We used the unnamed code with HSE06 to calculate the distance to the site's neighbours, density of states near the Fermi level and change in volume per atom of 9 point defects in crystals that contain aluminium, and the table summarizes what came out.

| crystal | crystal structure | defect | mean distance to neighbours (Å) | DOS within 0.4 eV of the Fermi level (states/eV per atom) | change in volume (%) |
|---|---|---|---|---|---|
| AlRu | CsCl type | Mg-doped, cell of 32 atoms | 2.625 | 0.62 | 0.7 |
| Al5Mo | R-3c | V-doped, cell of 48 atoms | 2.753 | 0.19 | -0.2 |
| Ti3AlC | Pm-3m | Nb-doped, cell of 40 atoms | 2.148 | 0.46 | 0.4 |
| AlPt2 | Pnma | Sn-doped, cell of 24 atoms | 2.746 | 0.27 | 2.2 |
| AlCuPt2 | P4/mmm | Ag-doped, cell of 32 atoms | 2.758 | 0.17 | 1.3 |
| NbAl3 | I4/mmm | 6.67% In | 2.884 | 0.13 | 2.0 |
| Ti2AlN | P6_3/mmc | 12.5% Si | 2.857 | 0.33 | -0.9 |
| TiAlCu2 | Heusler | Zr-doped, cell of 32 atoms | 2.695 | 0.33 | 1.5 |
| MnAl12 | Im-3 | Cd-doped, cell of 26 atoms | 2.839 | 0.25 | 1.5 |

Of all the crystals listed, NbAl3 with 6.67% In has the largest distance to the site's neighbours (2.884 Å) and Nb-doped Ti3AlC the smallest (2.148 Å). There is a general tendency for the density of states near the Fermi level to be lower where the distance to the site's neighbours is larger. A counterexample is Ti2AlN with 12.5% Si, whose distance to the site's neighbours (2.857 Å) is larger than that of V-doped Al5Mo (2.753 Å) but whose density of states near the Fermi level (0.33 states/eV per atom) is higher than the value for V-doped Al5Mo (0.19 states/eV per atom). For the 3 crystals that contain titanium, the mean distance to the site's neighbours comes to 2.567 Å, and for the rest it comes to 2.768 Å.